This table holds calculated electron affinity, minimum direct gap and ionisation energy for 6 films with (10-10) faces. The method is PBE+D3(BJ), the program VASP. The structures were relaxed beforehand with PBE.

| crystal | crystal structure | film | electron affinity (eV) | minimum direct gap (eV) | ionisation energy (eV) |
|---|---|---|---|---|---|
| GaN(10-10) | wurtzite | 8.4 Å | 4.2 | 1.533 | 5.7 |
| CdS(10-10) | wurtzite | 7.3 Å | 4.3 | 1.618 | 6.0 |
| MgZnO2(10-10) | R-3m | 5.3 Å | 3.8 | 1.022 | 4.8 |
| AlN(10-10) | P6_3/mmc | 8.6 Å | 3.0 | 1.768 | 4.8 |
| AlAs(10-10) | wurtzite | 3.5 Å | 3.2 | 2.378 | 5.6 |
| GaP(10-10) | wurtzite | 10.1 Å | 3.8 | 1.516 | 5.3 |

Ionisation energy and electron affinity tend to rise together, with a higher ionisation energy mostly paired with a larger electron affinity. One exception is AlAs(10-10). Its ionisation energy is higher than that of MgZnO2(10-10), 5.6 eV against 4.8 eV, but its electron affinity is smaller, 3.2 eV against 3.8 eV.